The table lists the surface energy, ionisation energy, electron affinity and band gap of 11 films that contain aluminium, which we calculate with PBEsol in GPAW.

<table>
<tr><th>crystal</th><th>crystal structure</th><th>film</th><th>surface energy (J/m²)</th><th>ionisation energy (eV)</th><th>electron affinity (eV)</th><th>band gap (eV)</th></tr>
<tr><td>Al2O3(001)</td><td>C2/m</td><td>21.9 Å</td><td>1.7</td><td>6.65</td><td>3.825</td><td>2.82</td></tr>
<tr><td>AlCoO3(0001)</td><td>R-3</td><td>17.1 Å</td><td>1.6</td><td>5.84</td><td>5.163</td><td>0.68</td></tr>
<tr><td>Al5As3P2(100)</td><td>Imm2</td><td>4.0 Å</td><td>0.7</td><td>5.81</td><td>3.797</td><td>2.01</td></tr>
<tr><td>Al4AsP3(010)</td><td>Cm</td><td>7.8 Å</td><td>0.9</td><td>5.68</td><td>4.460</td><td>1.22</td></tr>
<tr><td>Al3InN4(11-20)</td><td>P3m1</td><td>8.0 Å</td><td>1.8</td><td>5.39</td><td>3.981</td><td>1.41</td></tr>
<tr><td>GaAlAs2(110)</td><td>I-42d</td><td>6.0 Å</td><td>0.8</td><td>5.21</td><td>5.017</td><td>0.19</td></tr>
<tr><td>AlGa4As5(010)</td><td>Cm</td><td>6.0 Å</td><td>0.8</td><td>5.10</td><td>4.923</td><td>0.18</td></tr>
<tr><td>AlIn2As3(100)</td><td>Imm2</td><td>8.4 Å</td><td>0.6</td><td>5.08</td><td>3.990</td><td>1.09</td></tr>
<tr><td>InAlSb2(11-20)</td><td>P3m1</td><td>11.2 Å</td><td>0.5</td><td>4.83</td><td>3.981</td><td>0.85</td></tr>
<tr><td>Al2GaSb3(11-20)</td><td>P3m1</td><td>8.7 Å</td><td>0.6</td><td>4.79</td><td>4.164</td><td>0.63</td></tr>
<tr><td>AlGaInSb3(010)</td><td>Cm</td><td>13.3 Å</td><td>0.5</td><td>4.64</td><td>4.026</td><td>0.62</td></tr>
</table>

The band gap ranges from 0.18 eV for AlGa4As5(010) to 2.82 eV for Al2O3(001). As a tendency, the table pairs a larger band gap with a smaller electron affinity. AlCoO3(0001) and AlGa4As5(010) go against this tendency. The band gap of AlCoO3(0001) is larger (0.68 eV against 0.18 eV), yet its electron affinity is larger (5.163 eV against 4.923 eV). For the remaining crystals the mean band gap is 1.44 eV, while for the 4 that contain gallium it is 0.41 eV.